# Calculated maximum atomic spin moment and gap between filled and empty levels for point defects in crystals that contain aluminium

Listed here are 18 point defects in crystals that contain aluminium, each with its maximum atomic spin moment and gap between filled and empty levels as calculated in VASP at the r2SCAN level. These calculations start from structures that had already been relaxed with PBEsol.

| crystal | crystal structure | defect | max. spin moment of an atom (μB) | gap between filled and empty levels (eV) |
|---|---|---|---|---|
| Al4AsP3 | R3m | As interstitial, cell of 49 atoms | 0.27 | 0.380 |
| CsAlMo2O8 | P-3m1 | Al-on-Mo antisite, cell of 36 atoms | 0.88 | 0.813 |
| Sc2AlGaO6 | R3 | Al interstitial, cell of 41 atoms | 0.25 | 0.000 |
| AlGaIn2Sb4 | P-4m2 | Ti-doped, cell of 32 atoms | 0.88 | 0.427 |
| Al2CuO4 | Imma | Cu vacancy, cell of 27 atoms | 0.93 | 0.000 |
| AlGaInN3 | Imm2 | In vacancy, cell of 29 atoms | 0.51 | 0.394 |
| Al5InN6 | Cm | Al vacancy (site 3 of 5), cell of 23 atoms | 0.52 | 0.117 |
| Al2AsP | R3m | H interstitial, cell of 29 atoms | 0.10 | 0.000 |
| GaAl3N4 | P-43m | Al vacancy, cell of 31 atoms | 0.47 | 0.753 |
| Al2GaN3 | P3m1 | Al vacancy (site 1 of 2), cell of 23 atoms | 0.54 | 0.476 |
| Al3GaO6 | R3 | Ge-doped, cell of 40 atoms | 0.36 | 0.532 |
| Cr3AlCl4O4 | – | Cr vacancy (6-fold site), sheet, cell of 23 atoms | 2.60 | 0.092 |
| ScAlIn2N4 | C2/m | Sc vacancy, cell of 31 atoms | 0.23 | 0.000 |
| GaAlN2 | R-3m | Al vacancy, cell of 31 atoms | 0.30 | 0.000 |
| Cs2NaAlCl6 | Fm-3m | H interstitial, cell of 31 atoms | 0.23 | 1.543 |
| Al5GaN6 | P31m | N interstitial, cell of 37 atoms | 0.45 | 0.847 |
| Al2CdS4 | I-4 | Au-doped, cell of 35 atoms | 0.29 | 0.363 |
| MgAl2O4 | R3m | Hg-doped, cell of 28 atoms | 0.25 | 0.000 |

No clear trend links the maximum atomic spin moment to the gap between filled and empty levels in the data shown here.